This report covers 9 crystals that contain antimony. For each of them I calculated the elastic constant C11, elastic constant C44 and mean nearest-neighbour distance with PET-MAD-S 1.6 in UPET, and the table gives the values.

| crystal | structure | C11 (GPa) | C44 (GPa) | mean nearest-neighbour distance (Å) |
|---|---|---|---|---|
| Ba2SbI | P4/mmm | 45.45 | 8 | 3.4713 |
| Al2GaInSb4 | R3m | 84.80 | 21 | 2.6828 |
| AlGa5InSb7 | R3m | 87.23 | 23 | 2.6677 |
| Ba2VSbN4 | P4mm | 166.91 | 34 | 2.1583 |
| AlIn2SbP2 | I-4m2 | 104.65 | 36 | 2.5331 |
| Al4Bi2SbP | I-42m | 80.09 | 40 | 2.5364 |
| Be2SiSnSb4 | I-4 | 88.42 | 44 | 2.5110 |
| Zr10AlGaSb6 | P-31m | 187.29 | 52 | 2.8699 |
| Ti4InSbC2 | P-6m2 | 236.52 | 84 | 2.3438 |

Of the crystals in the table, Ti4InSbC2 has the highest elastic constant C11 (236.52 GPa) and Ba2SbI the lowest elastic constant C11 (45.45 GPa). As far as I can see, the elastic constant C11 tends to follow the elastic constant C44: where the elastic constant C44 is higher, the elastic constant C11 is usually higher too. I note an exception in Al4Bi2SbP compared with AlGa5InSb7: its elastic constant C44 is higher (40 GPa versus 23 GPa), while its elastic constant C11 is lower (80.09 GPa versus 87.23 GPa).